**Electron mean free path at 300 K and c-axis phonon-limited resistivity at 300 K computed for crystals of two elements**

For 13 crystals of two elements, the electron mean free path at 300 K and c-axis phonon-limited resistivity at 300 K were calculated at the r2SCAN level using the unnamed code. The results are collected in the following table.

```
crystal	structure	electron mean free path at 300 K (nm)	c-axis phonon-limited resistivity at 300 K (μΩ cm)
NaAu2	P6/mmm	27.48	2.6
InAg3	P-3m1	17.70	5.7
MoGe	WC type	14.03	9.3
NbAl5	R-3c	18.10	11.8
IrRu2	CdI2 type	5.62	12.0
Ru3W	P6_3/mmc	3.34	19.4
Hf3N2	R-3m	7.34	20.3
TiGe2	P6_222	7.11	21.9
RhTe	NiAs type	4.53	22.7
TiAl	P4/mmm	6.12	26.4
LaS	NiAs type	5.82	26.9
VSi2	P6_422	4.33	32.9
Ag2O	CdI2 type	3.54	36.9
```

The c-axis phonon-limited resistivity at 300 K is highest for Ag2O and lowest for NaAu2, at 36.9 μΩ cm and 2.6 μΩ cm respectively. As a rule, though not without exception, a crystal with a longer electron mean free path at 300 K has a lower c-axis phonon-limited resistivity at 300 K.

Compare LaS and Ru3W: the electron mean free path at 300 K is 5.82 nm for LaS and 3.34 nm for Ru3W, so LaS has the longer electron mean free path at 300 K. Its c-axis phonon-limited resistivity at 300 K, however, is higher: 26.9 μΩ cm against 19.4 μΩ cm. The tendency fails for TiGe2 and IrRu2 too. Although the electron mean free path at 300 K of TiGe2, 7.11 nm, is longer than that of IrRu2, 5.62 nm, the c-axis phonon-limited resistivity at 300 K of TiGe2, 21.9 μΩ cm, is higher than that of IrRu2, 12.0 μΩ cm.